Minimum direct gap and formation energy of crystals of four elements: calculated values

I calculated the minimum direct gap and formation energy of 6 crystals of four elements with r2SCAN, using VASP, and the values are collected below.

```json
[
  {"crystal": "Zr2HfGeO8", "structure": "C222", "minimum direct gap (eV)": 4.255, "formation energy (eV/atom)": -3.251},
  {"crystal": "CsNb2BiO7", "structure": "P4/mmm", "minimum direct gap (eV)": 2.498, "formation energy (eV/atom)": -2.472},
  {"crystal": "YScAl2N4", "structure": "R-3m", "minimum direct gap (eV)": 2.001, "formation energy (eV/atom)": -1.609},
  {"crystal": "HfPbBi2O6", "structure": "Pmm2", "minimum direct gap (eV)": 1.452, "formation energy (eV/atom)": -1.848},
  {"crystal": "GaCuSeS", "structure": "P-4", "minimum direct gap (eV)": 0.924, "formation energy (eV/atom)": -0.642},
  {"crystal": "NaLaPb2O6", "structure": "I-42m", "minimum direct gap (eV)": 0.368, "formation energy (eV/atom)": -1.779}
]
```

Of all entries, Zr2HfGeO8 shows the largest minimum direct gap, at 4.255 eV, while the smallest minimum direct gap belongs to NaLaPb2O6, at 0.368 eV. Most crystals with a larger minimum direct gap have a lower formation energy. One exception is YScAl2N4: its minimum direct gap is larger than that of HfPbBi2O6 (2.001 eV against 1.452 eV), yet its formation energy is higher (-1.609 eV/atom against -1.848 eV/atom).